# Table of degree of spin polarisation near the Fermi level, Fermi velocity and density of states near the Fermi level for crystals that contain iron

The degree of spin polarisation near the Fermi level, Fermi velocity and density of states near the Fermi level of 9 crystals that contain iron were obtained from PBEsol calculations run in CP2K, and the results are tabulated here. The geometries used here came from an earlier relaxation with r2SCAN. No calculation was needed for the mean atomic mass, which followed from the formula.

```
crystal   structure  degree of spin polarisation (%)  mean atomic mass (u)  mean Fermi velocity (×10⁵ m/s)  DOS within 0.2 eV of the Fermi level (states/eV per atom)
NaFeO2         R-3m                             14.5                  27.7                             1.2                                                        0.3
FeNi      CsCl type                             79.6                  57.3                             2.6                                                        1.6
FePd      CsCl type                             82.9                  81.1                             2.8                                                        1.4
FePt      CsCl type                             79.5                 125.5                             3.1                                                        1.4
MnFe      CsCl type                             52.4                  55.4                             3.1                                                        1.2
FeB            Cmcm                             45.8                  33.3                             3.4                                                        0.6
FeCo      CsCl type                             54.6                  57.4                             3.8                                                        0.7
Fe3As    Cu3Au type                             32.3                  60.6                             3.8                                                        0.7
AlFeCo2     Heusler                             63.9                  50.2                             6.2                                                        0.3
```

The highest degree of spin polarisation near the Fermi level in the table, 82.9 %, was found for FePd. The lowest, 14.5 %, was found for NaFeO2. The density of states near the Fermi level tended to follow the degree of spin polarisation near the Fermi level. Crystals whose degree of spin polarisation near the Fermi level was higher generally showed a higher density of states near the Fermi level. One counterexample was AlFeCo2, whose degree of spin polarisation near the Fermi level of 63.9 % was higher than that of Fe3As, at 32.3 %. Its density of states near the Fermi level, 0.3 states/eV per atom, was nevertheless lower than the 0.7 states/eV per atom found for Fe3As.